**A table of minimum direct gap, ionisation energy and electron affinity for films that contain indium**

Here, 11 films that contain indium are listed with their minimum direct gap, ionisation energy and electron affinity. Each value was computed with PBE+D3(BJ) in CP2K 2026.2. The atomic positions and cells were relaxed with PBEsol beforehand.

```
crystal,crystal structure,film,minimum direct gap (eV),ionisation energy (eV),electron affinity (eV)
In2S3(0001),R-3c,5.9 Å,1.406,6.0,4.605
Al2In3Sb4As(11-20),R3m,6.7 Å,0.354,4.8,4.555
In5Sb2As3(11-20),R3m,6.6 Å,0.575,4.8,4.456
Al2GaInO6(10-10),P-3m1,11.0 Å,1.719,6.0,4.345
In2SbP(11-20),R3m,8.8 Å,0.960,4.8,3.865
Ga3In2As4P(100),I-4m2,4.1 Å,1.272,5.1,3.829
AlGaInP3(010),Imm2,4.0 Å,1.731,5.6,3.825
In2SbAs(11-20),R3m,8.9 Å,0.818,4.6,3.812
Ga4InSbAs4(11-20),R3m,8.3 Å,1.067,4.7,3.779
Al2Ga2InSb5(11-20),R3m,4.4 Å,1.402,4.9,3.738
AlGaInAs3(11-20),P3m1,4.1 Å,1.892,5.2,3.479
```

The table spans values of the minimum direct gap from 0.354 eV to 1.892 eV. The top value is found for AlGaInAs3(11-20). The bottom value is found for Al2In3Sb4As(11-20). Crystals with a larger minimum direct gap tend to have a higher ionisation energy as well. This is a general trend and not a strict rule. The trend does not hold for AlGaInAs3(11-20) and In2S3(0001). AlGaInAs3(11-20) has a minimum direct gap of 1.892 eV, while In2S3(0001) has 1.406 eV. However, AlGaInAs3(11-20) has an ionisation energy of 5.2 eV, which is lower than the 6.0 eV of In2S3(0001). The tendency also fails for In2SbAs(11-20) and Al2In3Sb4As(11-20). In2SbAs(11-20) has a minimum direct gap of 0.818 eV, while Al2In3Sb4As(11-20) has 0.354 eV. So In2SbAs(11-20) has the larger minimum direct gap. Its ionisation energy is lower, though, with 4.6 eV against 4.8 eV for Al2In3Sb4As(11-20). A mean minimum direct gap of 0.863 eV is found for the 6 crystals that contain antimony. The remaining crystals give a mean of 1.604 eV.